**Calculated ionisation energy, minimum direct gap and electron affinity of films with (010) faces**

For 11 films with (010) faces, the ionisation energy, minimum direct gap and electron affinity were calculated in VASP 6.6.1 with revTPSS. The results are tabulated here. All structures had been relaxed with r2SCAN prior to the calculations.

```
crystal         crystal structure    film  ionisation energy (eV)  minimum direct gap (eV)  electron affinity (eV)
KClO3(010)                 P2_1/m   8.4 Å                   6.631                    5.511                   1.119
Y2Si2O7(010)               P2_1/c  16.2 Å                   6.407                    4.462                   1.945
ZrHfO4(010)                    Pc   5.2 Å                   7.275                    4.196                   3.080
PbSO3(010)                 P2_1/m   8.0 Å                   5.972                    2.775                   3.246
ScTaO4(010)                   P-1  10.2 Å                   3.513                    2.524                   0.989
CaC2(010)                    C2/c   8.2 Å                   5.376                    2.277                   3.099
Al2GaAs2P(010)               Imm2  17.8 Å                   5.313                    1.602                   4.293
V2O5(010)                    Pmmn  17.5 Å                   6.584                    1.563                   5.514
Al4GaSb5(010)                Imm2  10.9 Å                   4.801                    1.205                   4.244
PbTe(010)               NiAs type  15.5 Å                   4.728                    0.490                   4.249
In3Sb2As(010)                Imm2  20.3 Å                   4.587                    0.222                   4.365
```

Where the electron affinity is larger, the minimum direct gap is usually smaller. Y2Si2O7(010) has a larger electron affinity than ScTaO4(010) (1.945 eV against 0.989 eV). Its minimum direct gap is nevertheless larger: 4.462 eV against 2.524 eV. In3Sb2As(010) sits at the bottom in minimum direct gap with 0.222 eV. KClO3(010) sits at the top with 5.511 eV.